Here are 19 germanium vacancies, with their maximum shift of a host atom and outward shift of the neighbours as calculated with Tersoff using LAMMPS.

| crystal | crystal structure | defect | max. shift of a host atom (Å) | mean outward shift of neighbours (Å) |
|---|---|---|---|---|
| Ge | P4_32_12 | Ge vacancy (site 2 of 2), cell of 23 atoms | 1.129 | 0.374 |
| SiGe15 | P3m1 | Ge vacancy (site 10 of 15), cell of 47 atoms | 0.133 | 0.129 |
| SiGe | Ama2 | Ge vacancy (next to 3 Ge and 1 Si), cell of 31 atoms | 0.170 | 0.101 |
| SiGe4 | I-4m2 | Ge vacancy (site 1 of 5), cell of 49 atoms | 0.208 | 0.208 |
| Si7Ge3 | Cm | Ge vacancy (site 2 of 3), cell of 29 atoms | 0.241 | 0.150 |
| Si3Ge5 | P3m1 | Ge vacancy (site 4 of 5), cell of 31 atoms | 0.142 | 0.081 |
| SiGe6 | R-3m | Ge vacancy (site 2 of 6), cell of 55 atoms | 0.121 | 0.090 |
| Si7Ge | I-42m | Ge vacancy, cell of 31 atoms | 0.191 | 0.191 |
| Si3Ge | Cmcm | Ge vacancy, +2.4% biaxial strain in the (010) plane, cell of 31 atoms | 0.266 | 0.230 |
| Si3Ge7 | R3m | Ge vacancy (site 4 of 7), cell of 29 atoms | 0.185 | 0.114 |
| SiGe7 | Pmn2_1 | Ge vacancy (site 6 of 7), cell of 31 atoms | 0.109 | 0.085 |
| Si2Ge | P3m1 | Ge vacancy (next to 4 Ge), cell of 47 atoms | 0.136 | 0.062 |
| SiGe2 | P3m1 | Ge vacancy (site 6 of 8), cell of 35 atoms | 0.110 | 0.092 |
| Si9Ge | I-4m2 | Ge vacancy, cell of 49 atoms | 0.577 | -0.467 |
| SiGe3 | C2/m | Ge vacancy (site 3 of 6), cell of 31 atoms | 2.504 | -0.632 |
| Si3Ge2 | Imm2 | Ge vacancy (site 4 of 4), cell of 29 atoms | 0.150 | 0.117 |
| Si5Ge3 | P3m1 | Ge vacancy (site 2 of 3), cell of 31 atoms | 0.170 | 0.138 |
| SiGe11 | Cm | Ge vacancy (site 3 of 11), cell of 23 atoms | 0.170 | 0.128 |
| Si7Ge5 | Cm | Ge vacancy (site 2 of 5), cell of 35 atoms | 0.642 | -0.131 |

Whatever connection there may be between outward shift of the neighbours and maximum shift of a host atom, it does not show up in these numbers. Looking at outward shift of the neighbours alone, the Ge vacancy in Ge leads with 0.374 Å, and the Ge vacancy in SiGe3 trails with -0.632 Å.